Crystals of space group R3m that contain selenium compared by density, formation energy and lattice parameter a

For 6 crystals of space group R3m that contain selenium, the density, formation energy and lattice parameter a were calculated with revPBE+D3(BJ) using CP2K 2026.2, and the results are collected below. The mean atomic mass in the table is not a calculated result. It follows directly from the formula.

| crystal | mean atomic mass (u) | density (g/cm³) | formation energy (eV/atom) | a (Å) |
|---|---|---|---|---|
| Zn2Cd3SeS4 | 67.5 | 4.8 | −0.72 | 4.00 |
| Cd3Hg2SeS4 | 94.6 | 6.0 | −0.50 | 4.19 |
| Cd5Hg3Se4S4 | 100.5 | 6.2 | −0.43 | 4.24 |
| CdHgSeS | 106.0 | 6.5 | −0.38 | 4.25 |
| Hg3Pb5Se4S4 | 130.1 | 6.5 | −0.26 | 4.29 |
| BiSbTe2Se | 133.0 | 7.4 | −0.25 | 4.22 |

In general, where the lattice parameter a is larger, the mean atomic mass is higher too, with some exceptions. It does not hold for CdHgSeS and BiSbTe2Se. Here the crystal with the larger lattice parameter a, CdHgSeS (4.25 Å against 4.22 Å), is also the one whose mean atomic mass is lower (106.0 u against 133.0 u). Hg3Pb5Se4S4 has the largest lattice parameter a in the table, at 4.29 Å, and Zn2Cd3SeS4 the smallest, at 4.00 Å.